The lattice parameter c and band gap shown here for 9 crystals of space group R3 that contain oxygen are calculated values. SIESTA was used, with PBE+D3(BJ) as the method. The mean atomic mass is derived from the formula of each crystal rather than calculated.

| crystal | mean atomic mass (u) | c (Å) | band gap (eV) |
|---|---|---|---|
| AlIn3O6 | 46.74 | 14.13 | 1.48 |
| Al2GaInO6 | 33.45 | 13.47 | 2.99 |
| Cd2SiGeO6 | 42.15 | 15.01 | 1.90 |
| MgZnSiGeO6 | 28.64 | 13.74 | 3.36 |
| Mg2SiGeO6 | 24.53 | 13.66 | 4.22 |
| MgZnGe2O6 | 33.09 | 13.89 | 2.63 |
| Ga3InO6 | 42.00 | 13.79 | 1.77 |
| ZnCdSiGeO6 | 37.45 | 14.38 | 2.30 |
| GaIn3O6 | 51.02 | 14.31 | 1.11 |

For Cd2SiGeO6, a lattice parameter c of 15.01 Å is calculated, which is the largest in the table. The smallest lattice parameter c is that of Al2GaInO6, 13.47 Å. When the crystals are compared by mean atomic mass, those with the higher values are mostly found to have a larger lattice parameter c too. This does not hold for every pair. AlIn3O6 has a higher mean atomic mass than ZnCdSiGeO6 (46.74 u against 37.45 u), but a smaller lattice parameter c (14.13 Å against 14.38 Å). A mean lattice parameter c of 13.76 Å is found for the 3 crystals that contain magnesium, compared with 14.18 Å for the rest.

The band gaps given here were calculated with PBE+D3(BJ), which usually yields smaller values than measurement.